This table covers 8 point defects in crystals that contain titanium. The maximum atomic spin moment, gap between filled and empty levels and distance to the site's neighbours shown for each were calculated with PBE, with VASP as the code.

| crystal | crystal structure | defect | max. spin moment of an atom (μB) | gap between filled and empty levels (eV) | mean distance to neighbours (Å) |
|---|---|---|---|---|---|
| Ba2ZrTiO6 | Fm-3m | 16.7% N | 0.51 | 0.00 | 2.126 |
| BaSrTi2O6 | Amm2 | 4.17% P | 0.32 | 0.00 | 2.393 |
| ZrTiO4 | I-4m2 | In-doped, cell of 30 atoms | 0.16 | 0.00 | 2.158 |
| Mg4TiN4 | P-43m | 25% C | 0.34 | 0.00 | 2.237 |
| TiSiO4 | Cmmm | V-doped, cell of 24 atoms | 0.79 | 0.39 | 1.936 |
| TiO2 | C2 | 25% Al | 0.38 | 0.15 | 1.766 |
| BaTiO3 | Amm2 | Fe-doped, +0.5% biaxial strain in the (001) plane, cell of 30 atoms | 3.05 | 0.74 | 1.914 |
| BaTiAl2O6 | R-3 | Ge-doped, cell of 40 atoms | 0.27 | 0.07 | 1.954 |

As a rule of thumb for this table, the larger the distance to the site's neighbours, the smaller the gap between filled and empty levels, although the trend is not strict. The trend does not hold for V-doped TiSiO4 and TiO2 with 25% Al. The distance to the site's neighbours is 1.936 Å for V-doped TiSiO4 and 1.766 Å for TiO2 with 25% Al, while the gap between filled and empty levels is 0.39 eV for V-doped TiSiO4, which is larger than the 0.15 eV of TiO2 with 25% Al. V-doped TiSiO4 and Fe-doped BaTiO3 have nearly the same distance to the site's neighbours (1.936 Å and 1.914 Å), but clearly different gaps between filled and empty levels: 0.39 eV for V-doped TiSiO4 and 0.74 eV for Fe-doped BaTiO3.